# Band gap and volume per atom of crystals with the zinc-blende structure

We worked through 9 crystals with the zinc-blende structure in VASP, computing the band gap and volume per atom of each with PBE+U, and the results went into the table below.

```
crystal  band gap (eV)  volume per atom (Å³)
HgSe              0.00                  30.8
CdSe              0.49                  29.8
PbSe              0.66                  40.9
CdS               1.04                  26.1
ZnTe              1.32                  29.2
ZnSe              1.48                  23.2
CuBr              1.81                  23.9
CuCl              2.07                  20.3
ZnS               2.45                  19.7
```

On the whole, volume per atom and band gap pulled in opposite directions here. Where the volume per atom was larger, the band gap was mostly smaller. An exception we marked was PbSe. Its volume per atom of 40.9 Å³ was larger than the 30.8 Å³ of HgSe, but its band gap of 0.66 eV came out larger than the 0.00 eV of HgSe. We grouped together the 4 crystals that contain selenium. Their band gap averaged 0.66 eV, while the other crystals averaged 1.74 eV.